Calculated change in volume per atom and distance to the site's neighbours for point defects in crystals that contain titanium

The table lists change in volume per atom and distance to the site's neighbours for 20 point defects in crystals that contain titanium, all calculated with SevenNet-l3i5 in SevenNet 0.13.0.

```
crystal,crystal structure,defect,change in volume (%),mean distance to neighbours (Å)
ZrTiPb2O6,Pmm2,"Bi-doped, cell of 30 atoms",-0.59,2.34
ZrTiO4,Pmma,25% Nb,1.75,2.03
Ti2Ta2NbC5,R3m,6.67% B,0.42,2.29
Ti3SiC2,P6_3/mmc,"In-doped, cell of 48 atoms",1.51,2.82
TiCr2,cubic Laves,"Ta-doped, cell of 24 atoms",0.70,2.89
HfTi2N3,P-3m1,25% Zr,0.35,2.27
TiSn3SeS7,Cm,"In-doped, cell of 24 atoms",-0.16,2.65
TiCoSi,P-62m,"Ga-doped, cell of 27 atoms",0.65,2.54
Ti2Mo2SiC3,P6_3/mmc,8.33% Hf,0.84,2.26
Hf2Ti2AlN3,P6_3/mmc,16.7% As,7.21,2.80
SrLiTiH6,F-43m,"V-doped, cell of 36 atoms",-1.44,1.76
TiO2,Fd-3m,25% F,5.79,1.97
Ti2W2SiC3,P-3m1,25% Nb,1.35,2.27
Ti4WC5,R-3m,5% S,1.95,2.32
TiC,rock salt,"Hf-doped, cell of 32 atoms",1.73,2.23
TiGa5Co,P4/mmm,"Zr-doped, cell of 28 atoms",1.75,2.94
BaTiFe2O6,R3,"Ta-doped, cell of 40 atoms",1.61,2.02
Ti2Rh,I4/mmm,"Mn-doped, cell of 27 atoms",-0.87,2.89
Ba2SrTi3O9,P4mm,"Ga-doped, cell of 30 atoms",-0.82,2.02
Ti3WSi8,Amm2,"Sn-doped, cell of 48 atoms",1.24,2.72
```

Plotted against the change in volume per atom, the distance to the site's neighbours would show no clear pattern for these entries. Taking only the 5 crystals that contain oxygen gives a mean distance to the site's neighbours of 2.08 Å. All other entries give 2.51 Å.